Below are the density of states near the Fermi level and work function of 7 films with (101) faces. They were calculated with CP2K, using PBEsol.

| crystal | crystal structure | film | DOS within 0.2 eV of the Fermi level (states/eV per atom) | work function (eV) |
|---|---|---|---|---|
| Ni2B(101) | I4/mcm | 8.0 Å | 0.622 | 4.993 |
| Ti3H4Cl2(101) | – | 8 Å, Cl at the surface | 0.400 | 3.744 |
| AlPt3(101) | I4/mcm | 8.9 Å | 0.877 | 5.357 |
| Ta2Nb3Rh5(101) | – | 11 Å, Ta at the surface | 0.646 | 4.758 |
| Nb8Ru(101) | – | 9 Å, Nb at the surface | 1.004 | 3.775 |
| TiH2(101) | – | 8 Å, H at the surface | 0.528 | 4.325 |
| Ta2Nb6Ru(101) | – | 9 Å, Ta at the surface | 0.996 | 3.953 |

At 5.357 eV, AlPt3(101) showed the largest work function of the table. Ti3H4Cl2(101) showed the smallest work function, at 3.744 eV. No clear relation between work function and density of states near the Fermi level was seen in this table. Although Ti3H4Cl2(101) and Nb8Ru(101) were nearly matched in work function (3.744 eV against 3.775 eV), the density of states near the Fermi level came out at 0.400 states/eV per atom for Ti3H4Cl2(101) and 1.004 states/eV per atom for Nb8Ru(101).